We calculate the band gap and maximum zone-centre phonon frequency without LO shift of 16 crystals of space group Pa-3 with r2SCAN, using the unnamed plane-wave code, and collect the results below.

| crystal | band gap (eV) | max. phonon at Γ, no LO shift (cm⁻¹) |
|---|---|---|
| PdTe2 | 0.000 | 147.46 |
| AuSb2 | 0.000 | 161.12 |
| InSb | 0.000 | 168.48 |
| PtSb2 | 0.000 | 200.36 |
| RuTe2 | 0.309 | 229.35 |
| PdSe2 | 0.000 | 230.42 |
| GaAs | 0.000 | 253.46 |
| RuSe2 | 0.506 | 276.25 |
| RuS2 | 0.897 | 430.16 |
| InN | 0.000 | 567.04 |
| SiO2 | 5.374 | 832.43 |
| CdO2 | 1.902 | 872.95 |
| ZnO2 | 2.882 | 882.49 |
| MgO2 | 4.691 | 909.04 |
| GeN2 | 2.964 | 983.70 |
| MgH2 | 3.218 | 1334.33 |

Replacing one element by the next in its group lowers the band gap each time: RuS2 0.897 eV, RuSe2 0.506 eV, RuTe2 0.309 eV. In general, where the maximum zone-centre phonon frequency without LO shift is higher, the band gap is larger too. Compare InN and RuTe2. The maximum zone-centre phonon frequency without LO shift of InN is higher, 567.04 cm⁻¹ against 229.35 cm⁻¹, yet its band gap of 0.000 eV is smaller than the 0.309 eV of RuTe2. The 4 crystals that contain oxygen have a mean band gap of 3.712 eV, the others 0.658 eV.